## Crystals that contain rhodium: density and mean nearest-neighbour distance

The workflow computed density and mean nearest-neighbour distance for 12 crystals that contain rhodium. It used LDA as the method and SIESTA 5.4.2 as the program. The results are collected in the following table. Unlike the other values, the mean atomic mass requires no calculation. The formula determines it.

| crystal | structure | density (g/cm³) | mean nearest-neighbour distance (Å) | mean atomic mass (u) |
|---|---|---|---|---|
| Rh2Ir | Immm | 16.40 | 2.65 | 132.68 |
| ZnRh2O4 | spinel | 7.44 | 1.99 | 47.89 |
| YRh3C | Pm-3m | 9.85 | 2.22 | 81.93 |
| Al6Co5Rh | P4/mmm | 6.87 | 2.44 | 46.62 |
| RhRu | P4/nmm | 12.79 | 2.64 | 101.99 |
| BaRh2As2 | I4/mmm | 8.03 | 2.62 | 98.60 |
| NbRhIr2O8 | Imm2 | 9.25 | 1.95 | 59.02 |
| Zr3Al3PdRh2 | P-62m | 7.39 | 2.63 | 74.10 |
| Al6Ni5Rh | P4/mmm | 6.63 | 2.47 | 46.52 |
| Li4RhH4 | I4/m | 2.96 | 1.80 | 14.97 |
| Al3PtRhIr | P4mm | 11.77 | 2.58 | 95.19 |
| RhP4 | Immm | 5.16 | 2.35 | 45.36 |

Sorting by mean nearest-neighbour distance gives a rough picture of the mean atomic mass. Crystals with a larger mean nearest-neighbour distance mostly also have a higher mean atomic mass. Compare Al6Ni5Rh with YRh3C. The mean nearest-neighbour distance is 2.47 Å for Al6Ni5Rh and 2.22 Å for YRh3C, so it is larger for Al6Ni5Rh. The mean atomic mass is 46.52 u for Al6Ni5Rh and 81.93 u for YRh3C, which is lower for Al6Ni5Rh. For Rh2Ir, the mean nearest-neighbour distance is 2.65 Å. No other crystal in the table reaches this value. At the other end, Li4RhH4 has the smallest mean nearest-neighbour distance, 1.80 Å.